For 9 crystals that contain vanadium, I give the maximum atomic spin moments below. These are calculated values, obtained with r2SCAN as implemented in VASP 6.6.1. All calculations start from structures relaxed with PBE+U. I took the mean atomic mass from the formula, not from the calculations.

| crystal | mean atomic mass (u) | max. spin moment of an atom (μB) |
|---|---|---|
| Ba3VCuO6 (C2/c) | 57 | 1.0 |
| Sr3VSn2O9 (C2/c) | 46 | 1.0 |
| VI3O9 (P6_3) | 44 | 1.8 |
| Rb3VO3F2 (Fmm2) | 44 | 0.0 |
| BaVGe2O7 (Cmcm) | 41 | 1.1 |
| Zr2VF11 (Ibam) | 32 | 1.9 |
| NaVFeO4 (Cmcm) | 28 | 3.6 |
| NaV3AlO8 (Cm) | 25 | 1.2 |
| V3NiP4O16 (Pm) | 25 | 1.9 |

Of all entries, NaVFeO4 shows the largest maximum atomic spin moment, 3.6 μB. At the other end is Rb3VO3F2, with 0.0 μB. On the whole, a higher mean atomic mass mostly comes with a smaller maximum atomic spin moment here. Compare Zr2VF11 with NaV3AlO8: Zr2VF11 has the higher mean atomic mass (32 u versus 25 u), but a maximum atomic spin moment (1.9 μB) that is larger than that of NaV3AlO8 (1.2 μB).